Table of minimum direct gap, formation energy and volume per atom for crystals that contain fluorine

Here you find calculated minimum direct gap, formation energy and volume per atom for 6 crystals that contain fluorine. The method is PW91, and the program is GPAW. The mean atomic mass is taken from the formula. It is not a result of the calculations.

```json
[
  {"crystal": "SrZnF4", "structure": "P4/mmm", "minimum direct gap (eV)": 4.1, "mean atomic mass (u)": 38, "formation energy (eV/atom)": -2.977, "volume per atom (Å³)": 13.6},
  {"crystal": "SrCdF4", "structure": "P4/mmm", "minimum direct gap (eV)": 4.1, "mean atomic mass (u)": 46, "formation energy (eV/atom)": -3.053, "volume per atom (Å³)": 15.1},
  {"crystal": "CaPdF6", "structure": "R-3", "minimum direct gap (eV)": 2.1, "mean atomic mass (u)": 33, "formation energy (eV/atom)": -2.317, "volume per atom (Å³)": 15.5},
  {"crystal": "LaLuF6", "structure": "P2/m", "minimum direct gap (eV)": 6.5, "mean atomic mass (u)": 53, "formation energy (eV/atom)": -4.037, "volume per atom (Å³)": 16.2},
  {"crystal": "SrPbF4", "structure": "R-3m", "minimum direct gap (eV)": 5.0, "mean atomic mass (u)": 62, "formation energy (eV/atom)": -3.173, "volume per atom (Å³)": 17.2},
  {"crystal": "BaSrF4", "structure": "R-3m", "minimum direct gap (eV)": 6.7, "mean atomic mass (u)": 50, "formation energy (eV/atom)": -3.918, "volume per atom (Å³)": 18.5}
]
```

CaPdF6 has the highest formation energy in the table, with -2.317 eV/atom. LaLuF6 has the lowest formation energy, with -4.037 eV/atom. As a rule, a higher formation energy comes with a smaller minimum direct gap. There may be exceptions. Not all crystals follow it. BaSrF4 has a higher formation energy than LaLuF6, -3.918 eV/atom versus -4.037 eV/atom. Its minimum direct gap, however, is larger: 6.7 eV versus 6.5 eV.